The following table summarizes the density and volume per atom of 9 crystals of space group P6_3mc, as calculated with VASP at the PBEsol level. The mean atomic mass is included for reference and is derived from the chemical formula rather than from the calculations.

```
crystal,density (g/cm³),mean atomic mass (u),volume per atom (Å³)
LiH,0.75,4,8.8
C,2.18,12,9.2
LiF,2.16,13,10.0
SiC,3.22,20,10.3
ZnO,5.71,41,11.8
PtS2,7.46,86,19.2
ZnS,4.21,49,19.2
BBi,9.03,110,20.2
MgSe,3.28,52,26.2
```

On the whole, crystals with a higher density are found to have a higher mean atomic mass. This tendency does not hold for ZnO and MgSe. Although ZnO has the higher density of the two (5.71 g/cm³ against 3.28 g/cm³), its mean atomic mass, 41 u, is lower than that of MgSe, 52 u. Since the density is the mean atomic mass divided by the volume per atom, the heavier atoms of MgSe are compensated by the room they occupy. With a volume per atom of 26.2 Å³ against 11.8 Å³ for ZnO, MgSe is therefore the less dense of the two. Of all entries, BBi shows the highest density (9.03 g/cm³) and LiH the lowest (0.75 g/cm³).